Computed lattice parameter a and band gap of crystals of space group P6/mmm that contain oxygen

The following table collects the calculated lattice parameter a and band gap of 13 crystals of space group P6/mmm that contain oxygen. The calculations were carried out in VASP at the PBE level. Mean atomic masses are included for reference. They are fixed by the formula and are not calculated quantities.

| crystal | a (Å) | band gap (eV) | mean atomic mass (u) |
|---|---|---|---|
| NaW3O9 | 7.4544 | 0.0 | 55 |
| KAs4IO6 | 5.3664 | 2.3 | 47 |
| RbNa3O2 | 6.0076 | 0.0 | 31 |
| Y2O3 | 5.9520 | 1.9 | 45 |
| Cs2Zn3N2O | 6.2550 | 0.0 | 63 |
| Sc2O3 | 5.5438 | 1.4 | 28 |
| La2O3 | 6.3666 | 1.6 | 65 |
| Gd2O3 | 6.0635 | 1.6 | 72 |
| In2O3 | 5.7582 | 0.2 | 56 |
| NaMo3O9 | 7.4250 | 0.0 | 35 |
| NaSb3O9 | 7.4876 | 0.0 | 41 |
| KAs4BrO6 | 5.3464 | 2.7 | 43 |
| KAs4ClO6 | 5.3343 | 3.1 | 39 |

- The band gap in the series Sc2O3 1.4 eV, Y2O3 1.9 eV, La2O3 1.6 eV, whose members differ only by one element descending its group, does not vary monotonically.
- A larger lattice parameter a goes, as a rule, with a smaller band gap.
- The tendency does not hold for La2O3 and RbNa3O2. With a lattice parameter a of 6.3666 Å, La2O3 exceeds RbNa3O2 (6.0076 Å), but the band gap of La2O3, 1.6 eV, is larger than that of RbNa3O2, 0.0 eV.
- A mean band gap of 2.7 eV is found for the 3 crystals that contain arsenic, and one of 0.7 eV for the rest.